# The mean nearest-neighbour distance, density and band gap of crystals that contain chlorine from calculation

For 16 crystals that contain chlorine, the mean nearest-neighbour distance, density and band gap given below were calculated with GFN1-xTB in tblite.

```
crystal	structure	mean nearest-neighbour distance (Å)	density (g/cm³)	band gap (eV)
NaAg3Cl4	P-43m	2.5648	3.778	3.2
Cu3AgCl4	P-43m	2.4130	4.105	1.7
AgCl	zinc blende	2.6198	4.298	2.6
Cu2BrCl	P3m1	2.4232	4.450	1.8
Cu2BrCl	Cm	2.4093	4.453	2.0
Ag4BrCl3	P-43m	2.6375	4.475	2.6
Ag2BrCl	P3m1	2.6633	4.638	2.5
Cu5Cl4F	I4/mmm	2.3792	4.697	0.5
Ag4Br3Cl	P-43m	2.6745	4.787	2.6
Ag5Cl4F	I4/mmm	2.5664	5.298	1.5
Cu3BrCl2	Immm	2.5417	5.324	1.2
Cu4Br3Cl	Pm-3m	2.6727	5.755	1.3
Ag2BrCl	P4/mmm	2.8498	5.844	1.6
Ag3Br2Cl	P-3m1	2.8623	5.995	1.8
AgCl	CsCl type	2.9110	6.266	1.4
Ag4BrCl3	P4/mmm	2.9350	6.443	0.8
```

The density ranges from 3.778 g/cm³ for NaAg3Cl4 to 6.443 g/cm³ for Ag4BrCl3 (P4/mmm). Crystals with a larger mean nearest-neighbour distance tend to have a higher density as well.

The trend does not hold for NaAg3Cl4 relative to Cu5Cl4F. The mean nearest-neighbour distance is larger for NaAg3Cl4 (2.5648 Å) than for Cu5Cl4F (2.3792 Å), while the density is lower for NaAg3Cl4 (3.778 g/cm³) than for Cu5Cl4F (4.697 g/cm³). Ag2BrCl (P3m1) and Cu4Br3Cl have nearly the same mean nearest-neighbour distance, 2.6633 Å and 2.6727 Å, but clearly different values of density, 4.638 g/cm³ and 5.755 g/cm³.